## Mean nearest-neighbour distance, minimum direct gap and surface energy for films that contain gallium: calculated values

Here we have 20 films that contain gallium. Their mean nearest-neighbour distance, minimum direct gap and surface energy were computed with r2SCAN, using the unnamed code.

| crystal | crystal structure | film | mean nearest-neighbour distance (Å) | minimum direct gap (eV) | surface energy (J/m²) |
|---|---|---|---|---|---|
| SrAlGaSe4(100) | P4/nbm | 15.3 Å | 2.519 | 2.546 | 0.261 |
| GaIn3P4(010) | Cm | 4.1 Å | 2.395 | 2.350 | 0.588 |
| AlGa3As2P2(010) | Cm | 3.9 Å | 2.318 | 2.329 | 0.661 |
| NbGaO4(010) | Cmmm | 13.4 Å | 1.940 | 2.325 | 0.382 |
| ScAlGaN3(11-20) | P3m1 | 9.7 Å | 1.905 | 2.308 | 1.659 |
| GaAlP2(11-20) | P3m1 | 7.6 Å | 2.319 | 2.209 | 0.865 |
| GaInP2(11-20) | P3m1 | 10.0 Å | 2.389 | 1.876 | 0.639 |
| GaInS3(11-20) | R3c | 12.7 Å | 2.292 | 1.829 | 0.121 |
| Ga2InAs2P(11-20) | P3m1 | 10.3 Å | 2.436 | 1.412 | 0.610 |
| Ga3InSb2As2(11-20) | P3m1 | 8.6 Å | 2.518 | 1.325 | 0.368 |
| Ga2InAsP2(010) | Imm2 | 18.0 Å | 2.403 | 1.312 | 0.864 |
| AlGaIn2Sb4(010) | Cm | 9.1 Å | 2.700 | 1.299 | 0.492 |
| Ga2GeTe(110) | I-42d | 8.4 Å | 2.502 | 1.268 | 0.597 |
| GaAlAs2(100) | Pmn2_1 | 10.1 Å | 2.437 | 1.133 | 0.795 |
| GaInSbAs(11-20) | R3m | 8.5 Å | 2.569 | 1.062 | 0.366 |
| Al2Ga3Sb4As(100) | Imm2 | 4.3 Å | 2.551 | 1.060 | 0.505 |
| Sc3GaIn2N6(010) | C2/m | 14.4 Å | 2.157 | 1.004 | 2.150 |
| GaBSb2(11-20) | R3m | 8.0 Å | 2.356 | 0.910 | 0.505 |
| GaCuO2(100) | Pna2_1 | 8.0 Å | 1.841 | 0.767 | 0.874 |
| GaIn4Sb5(100) | I-4m2 | 9.3 Å | 2.776 | 0.762 | 0.457 |

For the minimum direct gap, the extremes are SrAlGaSe4(100) (2.546 eV) and GaIn4Sb5(100) (0.762 eV). Knowing the minimum direct gap of a crystal here tells you little about its mean nearest-neighbour distance. GaCuO2(100) and GaIn4Sb5(100) have nearly the same minimum direct gap (0.767 eV and 0.762 eV), but clearly different mean nearest-neighbour distances: 1.841 Å against 2.776 Å. Among the crystals that contain antimony, 6 in number, the mean minimum direct gap is 1.070 eV. For the other crystals it is 1.762 eV.